For 6 films with (110) faces, ionisation energy and mean nearest-neighbour distance were computed with SIESTA at the optB88-vdW level and are collected below.

```
crystal        crystal structure                     film  ionisation energy (eV)  mean nearest-neighbour distance (Å)
CdTe(110)                      –  14 Å, Te at the surface                    5.21                                2.815
Cd3Te2Se(110)                  –  14 Å, Se at the surface                    5.38                                2.740
Cd3Te2S(110)                   –   14 Å, S at the surface                    5.31                                2.689
CdSnP2(110)                I-42d                    4.2 Å                    5.63                                2.514
ZrSnS4(110)                 Imma                    7.7 Å                    6.15                                2.492
LiCl(110)              rock salt                    3.6 Å                    7.04                                2.354
```

We find the smallest mean nearest-neighbour distance for LiCl(110), 2.354 Å, and the largest for CdTe(110), 2.815 Å. A higher ionisation energy mostly goes with a smaller mean nearest-neighbour distance, though not in every case. An exception is Cd3Te2Se(110), whose ionisation energy of 5.38 eV exceeds that of Cd3Te2S(110) (5.31 eV), yet whose mean nearest-neighbour distance (2.740 Å) is larger than that of Cd3Te2S(110) (2.689 Å).